Computed maximum zone-centre phonon frequency without LO shift and volume per atom across crystals that contain zinc

Here we look at 8 crystals that contain zinc. Their maximum zone-centre phonon frequency without LO shift and volume per atom were calculated in MACE with MACE-MPA-0, and the table below shows the results.

```
crystal    structure  max. phonon at Γ, no LO shift (cm⁻¹)  volume per atom (Å³)
Zn3BiAs2P      P-6m2                                   291                27.826
Zn3CuSbO6       R-3c                                   710                12.543
LaZn2InAs     P4/nmm                                   189                22.510
Ba2ZnHgO4         P2                                   571                19.300
GdZnTl      P6_3/mmc                                   164                23.484
ZrZn2Ga       P4/mmm                                   209                16.837
MgZn5O6           Cm                                   539                12.368
ZnGa2GeO6       I4/m                                  1108                11.282
```

As for the maximum zone-centre phonon frequency without LO shift, the two ends of the range are marked by ZnGa2GeO6 with 1108 cm⁻¹ and by GdZnTl with 164 cm⁻¹. Crystals with a higher maximum zone-centre phonon frequency without LO shift tend to have a smaller volume per atom. Contrary to this tendency, Zn3BiAs2P has a higher maximum zone-centre phonon frequency without LO shift than LaZn2InAs (291 cm⁻¹ against 189 cm⁻¹), while its volume per atom is larger (27.826 Å³ against 22.510 Å³). Averaged over the 4 crystals that contain oxygen, the maximum zone-centre phonon frequency without LO shift comes to 732 cm⁻¹, compared with 213 cm⁻¹ for the rest of the table.